Each of the 15 films with (111) faces in the table was calculated with EAM in LAMMPS, and the rows give the resulting surface energy and mean nearest-neighbour distance.

| crystal | crystal structure | film | surface energy (J/m²) | mean nearest-neighbour distance (Å) |
|---|---|---|---|---|
| Fe(111) | bcc | 4.9 Å | 1.99 | 2.44 |
| Co3W(111) | Cu3Au type | 8.3 Å | 1.69 | 2.47 |
| Ni(111) | fcc | 4.0 Å | 1.44 | 2.47 |
| Co(111) | fcc | 10.1 Å | 1.95 | 2.50 |
| TaCo3(111) | Cu3Au type | 10.5 Å | 2.07 | 2.55 |
| Fe3Pd(111) | Cu3Au type | 4.3 Å | 1.44 | 2.56 |
| Al3Ni(111) | Cu3Au type | 8.9 Å | 1.26 | 2.62 |
| Pt(111) | fcc | 6.9 Å | 1.45 | 2.70 |
| Ta(111) | bcc | 6.6 Å | 2.50 | 2.70 |
| Pd(111) | fcc | 15.9 Å | 1.22 | 2.72 |
| NiAg3(111) | Cu3Au type | 9.0 Å | 1.01 | 2.73 |
| Au3Pd(111) | Cu3Au type | 7.0 Å | 1.05 | 2.78 |
| Ag3Pd(111) | Cu3Au type | 11.8 Å | 1.03 | 2.80 |
| Au(111) | fcc | 14.1 Å | 0.79 | 2.83 |
| Ag(111) | fcc | 4.7 Å | 0.61 | 2.84 |

The mean nearest-neighbour distance and the surface energy move mostly in opposite directions: a larger mean nearest-neighbour distance usually goes with a lower surface energy. Compare Ta(111) with Ni(111): although Ta(111) has the larger mean nearest-neighbour distance, 2.70 Å as opposed to 2.47 Å, its surface energy (2.50 J/m²) is higher than that of Ni(111) (1.44 J/m²). Of all crystals in the table, Ta(111) has the highest surface energy, at 2.50 J/m², and Ag(111) the lowest, at 0.61 J/m².